Calculations with MACE-MPA-0 in MACE 0.3.16 give the volume per atom and density of the 16 crystals of four elements listed here. The mean atomic mass follows from the formula alone and does not come from the calculations.

| crystal | volume per atom (Å³) | mean atomic mass (u) | density (g/cm³) |
|---|---|---|---|
| Nb3Pt4WSi4 (Pm) | 15.02 | 113 | 12.48 |
| Hf3Nb2SiN6 (P-3m1) | 11.03 | 69 | 10.45 |
| TaInPb2O6 (P4/mmm) | 14.31 | 81 | 9.36 |
| Hf2Co3Si3Ge (Amm2) | 14.09 | 77 | 9.04 |
| Ta3NbAs6P2 (Cm) | 17.68 | 96 | 8.98 |
| CuIr2P2I2 (F-43m) | 21.72 | 109 | 8.34 |
| LaLu2YO6 (Pmn2_1) | 14.12 | 67 | 7.92 |
| BaSn2PbO6 (I4mm) | 14.54 | 68 | 7.74 |
| Hf2TiNbSi4 (Pmmm) | 16.48 | 76 | 7.68 |
| LaZnSbO (P4/nmm) | 21.45 | 86 | 6.62 |
| Zr2VCN2 (I4mm) | 11.63 | 46 | 6.50 |
| Sr2LiReO6 (Fm-3m) | 12.49 | 46 | 6.17 |
| SrZrNb2O8 (C2) | 12.90 | 41 | 5.28 |
| YSc3AlN5 (I4mm) | 11.81 | 32 | 4.51 |
| SrCaZnN2 (Cmcm) | 17.91 | 44 | 4.10 |
| Li2TiMoO6 (P4/mmm) | 11.75 | 25 | 3.59 |

- Crystals with a higher density tend to have a higher mean atomic mass as well.
- One counterexample is Hf3Nb2SiN6, whose density of 10.45 g/cm³ is higher than that of CuIr2P2I2 (8.34 g/cm³), although its mean atomic mass, 69 u, is lower than the 109 u of CuIr2P2I2.
- CuIr2P2I2 is less dense than Hf3Nb2SiN6 even though its atoms are heavier. The reason is the volume per atom, which is 21.72 Å³ for CuIr2P2I2 and 11.03 Å³ for Hf3Nb2SiN6. Since density is mean atomic mass divided by this volume, the larger volume outweighs the heavier atoms.
- For LaZnSbO the density is 6.62 g/cm³ and for Zr2VCN2 it is 6.50 g/cm³, almost the same. Their mean atomic mass, at 86 u and 46 u, is clearly different.

These calculations say nothing about whether each crystal can be made, and some of the crystals exist only on paper.